### Results for crystals that contain silicon: estimated Vickers hardness and volume per atom

For 8 crystals that contain silicon, estimated Vickers hardness and volume per atom were calculated with GFN1-xTB using tblite. The results are given below. Unlike the other columns, the mean atomic mass does not come from the calculations but from the formula.

| crystal | structure | estimated Vickers hardness (GPa) | volume per atom (Å³) | mean atomic mass (u) |
|---|---|---|---|---|
| Si3Sn | Cmcm | 4.7 | 24.233 | 50.7 |
| Si3Sn | C2/m | 5.5 | 23.898 | 50.7 |
| SiGeC6 | P-4m2 | 31.6 | 8.418 | 21.6 |
| Si5Sn3 | C2/c | 4.6 | 25.533 | 62.1 |
| Si7SnC8 | Pm | 18.9 | 11.502 | 25.7 |
| Si3Ge7 | Cm | 5.6 | 23.556 | 59.3 |
| Si4GeSn | Pmma | 4.9 | 23.809 | 50.6 |
| Si2Ge3Sn | C222_1 | 5.1 | 24.413 | 65.5 |

SiGeC6 has the highest estimated Vickers hardness, at 31.6 GPa. Si5Sn3 has the lowest, at 4.6 GPa. Crystals with a larger volume per atom tend to have a lower estimated Vickers hardness. Si3Sn (C2/m) and Si4GeSn do not follow this tendency. Si3Sn (C2/m) has the larger volume per atom (23.898 Å³ against 23.809 Å³), but its estimated Vickers hardness is higher (5.5 GPa against 4.9 GPa).